Calculated defect formation energy and maximum shift of a host atom of point defects in crystals that contain zirconium

Calculations with rev-vdW-DF2, carried out in VASP 6.6.1, yielded the defect formation energy and maximum shift of a host atom of the 8 point defects in crystals that contain zirconium shown in the table.

```
crystal     crystal structure                                                      defect  defect formation energy (eV)  max. shift of a host atom (Å)
ZrHf2Se3S3               P3m1  Se-on-Hf antisite (next to 3 S and 3 Se), cell of 36 atoms                         5.053                            0.1
ZrCl3                P6_3/mcm                                Cl vacancy, cell of 23 atoms                         4.346                            0.1
ZrHfS4                  P-3m1                  S vacancy (next to 3 Zr), cell of 23 atoms                         3.909                            0.1
ZrPbTe3                   R3m                                Zr vacancy, cell of 34 atoms                         3.539                            0.1
ZrTe5                    Cmcm                           Zr interstitial, cell of 37 atoms                         2.816                            0.4
ZrSnSeS3                 P3m1                          S-on-Sn antisite, cell of 24 atoms                         2.707                            0.3
ZrHfTe2S2                  Pm                            H interstitial, cell of 25 atoms                         0.865                            0.2
Zr2HfS6                 P-3m1                            O interstitial, cell of 37 atoms                        -1.375                            0.9
```

The defect formation energy ranges from -1.375 eV for the O interstitial in Zr2HfS6 to 5.053 eV for the Se-on-Hf antisite in ZrHf2Se3S3. In most cases, the maximum shift of a host atom is smaller where the defect formation energy is higher. An exception is formed by the Zr interstitial in ZrTe5 and the H interstitial in ZrHfTe2S2: the Zr interstitial in ZrTe5 has the higher defect formation energy (2.816 eV against 0.865 eV), yet its maximum shift of a host atom is larger (0.4 Å against 0.2 Å). Defect energies are stated for neutral defects, with atoms exchanged with the pure elements.